## The density of states near the Fermi level, maximum shift of a host atom, defect formation energy and outward shift of the neighbours of tantalum vacancies in crystals that contain selenium

This table covers 6 tantalum vacancies in crystals that contain selenium. For each, the density of states near the Fermi level, maximum shift of a host atom, defect formation energy and outward shift of the neighbours were computed with PBE+D3(BJ). VASP 6.6.1 was used.

| crystal | crystal structure | defect | DOS within 0.4 eV of the Fermi level (states/eV per atom) | max. shift of a host atom (Å) | defect formation energy (eV) | mean outward shift of neighbours (Å) |
|---|---|---|---|---|---|---|
| TaSe2 | P6_3/mmc | Ta vacancy (site 1 of 2), cell of 35 atoms | 0.59 | 0.145 | 1.4 | -0.14 |
| Ta2Se3S | P3m1 | Ta vacancy (next to 6 Se), cell of 23 atoms | 0.51 | 0.128 | 3.5 | -0.11 |
| TaSnSe2S2 | P3m1 | Ta vacancy, cell of 23 atoms | 0.30 | 0.120 | 3.4 | 0.00 |
| Ta3MoSe8 | Cm | Ta vacancy (site 1 of 3), cell of 23 atoms | 0.49 | 0.105 | 4.0 | 0.01 |
| TaVSe4 | P-6m2 | Ta vacancy, cell of 23 atoms | 0.53 | 0.092 | 4.0 | -0.02 |
| TaMoSe2S2 | P-6m2 | Ta vacancy, −3% biaxial strain in the (0001) plane, cell of 23 atoms | 0.23 | 0.067 | 2.9 | -0.04 |

The outward shift of the neighbours and the defect formation energy tend to rise together. A larger outward shift of the neighbours is mostly found with a higher defect formation energy. One exception is the Ta vacancy in TaSnSe2S2 compared with the Ta vacancy in Ta2Se3S: the Ta vacancy in TaSnSe2S2 has the larger outward shift of the neighbours of the two (0.00 Å against -0.11 Å), yet its defect formation energy is lower (3.4 eV against 3.5 eV).

The defects are neutral. Their energies are given for atoms exchanged with the pure elements.